The formation energy, volume per atom and density of crystals of space group P6_3/mmc

The values in the table come from optPBE-vdW calculations in VASP 6.6.1 and give the formation energy, volume per atom and density of 6 crystals of space group P6_3/mmc.

| crystal | formation energy (eV/atom) | volume per atom (Å³) | density (g/cm³) |
|---|---|---|---|
| TiAlMo2C2 | -0.53 | 12.3 | 6.541 |
| TiTa2AlC2 | -0.74 | 13.2 | 9.682 |
| TiNb2AlC2 | -0.74 | 13.3 | 5.941 |
| HfTaN2 | -1.44 | 11.3 | 14.261 |
| HfNbN2 | -1.48 | 11.3 | 10.979 |
| ZrHfN2 | -1.93 | 12.0 | 10.260 |

In most cases, a crystal with a higher density has a smaller volume per atom. An exception is TiTa2AlC2: its density of 9.682 g/cm³ is higher than that of TiAlMo2C2 (6.541 g/cm³), while its volume per atom of 13.2 Å³ is larger than that of TiAlMo2C2 (12.3 Å³). Density equals mean atomic mass over volume per atom. For TiTa2AlC2 the mass term is 76.8 u, for TiAlMo2C2 it is 48.5 u, and this heavier mass makes TiTa2AlC2 the denser crystal despite its larger volume per atom. The mean volume per atom is 12.9 Å³ among the 3 crystals that contain titanium and 11.5 Å³ among the others.